Results for films with (11-20) faces that contain nitrogen: density of states near the Fermi level and work function

The table below lists the density of states near the Fermi level and work function of 7 films with (11-20) faces that contain nitrogen, all calculated with LDA in VASP. We started from structures that had been relaxed with r2SCAN.

```
crystal        crystal structure    film  DOS within 0.2 eV of the Fermi level (states/eV per atom)  work function (eV)
TaN(11-20)               WC type   8.8 Å                                                      0.522                 4.7
MoN(11-20)               WC type  10.0 Å                                                      0.561                 4.6
NbWCN(11-20)                P3m1   8.7 Å                                                      0.518                 4.6
TiAlN2(11-20)               R-3m   8.7 Å                                                      0.465                 4.1
ZrTiN2(11-20)              P-6m2   9.1 Å                                                      0.499                 3.8
NbAlN2(11-20)               R-3m   8.7 Å                                                      0.206                 3.8
Zr2CN(11-20)                R-3m   9.8 Å                                                      0.425                 3.4
```

As a rule of thumb for this set, the higher the density of states near the Fermi level, the larger the work function, with some exceptions. One exception is MoN(11-20). Its density of states near the Fermi level is higher than that of TaN(11-20) (0.561 states/eV per atom against 0.522 states/eV per atom), yet its work function is smaller (4.6 eV against 4.7 eV). Of all entries, NbAlN2(11-20) has the lowest density of states near the Fermi level and MoN(11-20) the highest, at 0.206 states/eV per atom and 0.561 states/eV per atom respectively.